**Calculated distance to the site's neighbours, maximum gap near the Fermi level and maximum atomic spin moment for point defects in crystals that contain oxygen**

I calculated the distance to the site's neighbours, maximum gap near the Fermi level and maximum atomic spin moment of 10 point defects in crystals that contain oxygen with r2SCAN, using the unnamed plane-wave code, and the table lists the results.

```json
[
  {"crystal": "NaTi2BiO6", "crystal structure": "R3", "defect": "Sb-doped, cell of 40 atoms", "mean distance to neighbours (Å)": 1.965, "max. gap near the Fermi level (eV)": 2.83, "max. spin moment of an atom (μB)": 0.173},
  {"crystal": "Sr3GeO5", "crystal structure": "P-43m", "defect": "Al-doped, cell of 36 atoms", "mean distance to neighbours (Å)": 1.769, "max. gap near the Fermi level (eV)": 3.30, "max. spin moment of an atom (μB)": 0.236},
  {"crystal": "Hf2SiGeO8", "crystal structure": "I-4m2", "defect": "Ta-doped, cell of 48 atoms", "mean distance to neighbours (Å)": 1.880, "max. gap near the Fermi level (eV)": 4.39, "max. spin moment of an atom (μB)": 0.250},
  {"crystal": "YVO4", "crystal structure": "I4_1/a", "defect": "W-doped, cell of 24 atoms", "mean distance to neighbours (Å)": 1.789, "max. gap near the Fermi level (eV)": 2.95, "max. spin moment of an atom (μB)": 0.372},
  {"crystal": "Y2ZnNiO6", "crystal structure": "R-3", "defect": "Al-doped, cell of 40 atoms", "mean distance to neighbours (Å)": 1.909, "max. gap near the Fermi level (eV)": 0.93, "max. spin moment of an atom (μB)": 0.374},
  {"crystal": "MgO2", "crystal structure": "Pa-3", "defect": "Bi-doped, cell of 48 atoms", "mean distance to neighbours (Å)": 2.344, "max. gap near the Fermi level (eV)": 1.69, "max. spin moment of an atom (μB)": 0.457},
  {"crystal": "Sc2O3", "crystal structure": "C2/m", "defect": "N-doped, cell of 30 atoms", "mean distance to neighbours (Å)": 2.178, "max. gap near the Fermi level (eV)": 2.31, "max. spin moment of an atom (μB)": 0.628},
  {"crystal": "Tl2O", "crystal structure": "–", "defect": "6.25% N, sheet", "mean distance to neighbours (Å)": 2.544, "max. gap near the Fermi level (eV)": 0.73, "max. spin moment of an atom (μB)": 0.641},
  {"crystal": "CaSb2O6", "crystal structure": "P-31m", "defect": "2.08% N", "mean distance to neighbours (Å)": 2.068, "max. gap near the Fermi level (eV)": 2.29, "max. spin moment of an atom (μB)": 0.706},
  {"crystal": "WO3", "crystal structure": "P6/mmm", "defect": "Mn-doped, cell of 24 atoms", "mean distance to neighbours (Å)": 1.869, "max. gap near the Fermi level (eV)": 0.68, "max. spin moment of an atom (μB)": 2.324}
]
```

Of the crystals listed, Ta-doped Hf2SiGeO8 has the largest maximum gap near the Fermi level, 4.39 eV, and Mn-doped WO3 the smallest, 0.68 eV. A larger maximum gap near the Fermi level mostly goes with a smaller maximum atomic spin moment in this table. The tendency does not hold for Ta-doped Hf2SiGeO8 and Sb-doped NaTi2BiO6: with 4.39 eV the maximum gap near the Fermi level of Ta-doped Hf2SiGeO8 is larger than the 2.83 eV of Sb-doped NaTi2BiO6, while the maximum atomic spin moment of Ta-doped Hf2SiGeO8, 0.250 μB, is larger than that of Sb-doped NaTi2BiO6, 0.173 μB.